This section collects work function, density of states near the Fermi level and surface energy for 8 films with (100) faces. All values are my own PBE results from VASP.

| crystal | crystal structure | film | work function (eV) | DOS within 0.2 eV of the Fermi level (states/eV per atom) | surface energy (J/m²) |
|---|---|---|---|---|---|
| HfNbO4(100) | Pmmn | 5.4 Å | 3.329 | 0.3 | 1.2 |
| Ru2SbP(100) | Pmn2_1 | 7.9 Å | 4.662 | 0.8 | 1.2 |
| Ta2AsP(100) | Imm2 | 5.1 Å | 4.669 | 0.6 | 2.4 |
| TiMo(100) | Cmmm | 6.4 Å | 3.625 | 1.5 | 2.5 |
| Cu5Pd(100) | C2/m | 6.3 Å | 4.832 | 0.4 | 1.4 |
| Ti2SiGe(100) | C2/m | 6.6 Å | 3.631 | 0.7 | 1.0 |
| ZrVSi(100) | P4/nmm | 9.2 Å | 3.885 | 0.9 | 2.5 |
| Ta2Se(100) | P4/nmm | 8.4 Å | 4.074 | 1.0 | 1.8 |

Cu5Pd(100) has the largest work function in the table, at 4.832 eV, and HfNbO4(100) the smallest, at 3.329 eV. There is no evident tendency linking work function and density of states near the Fermi level among these entries. TiMo(100) and Ti2SiGe(100) have nearly the same work function (3.625 eV and 3.631 eV) but clearly different density of states near the Fermi level (1.5 states/eV per atom and 0.7 states/eV per atom).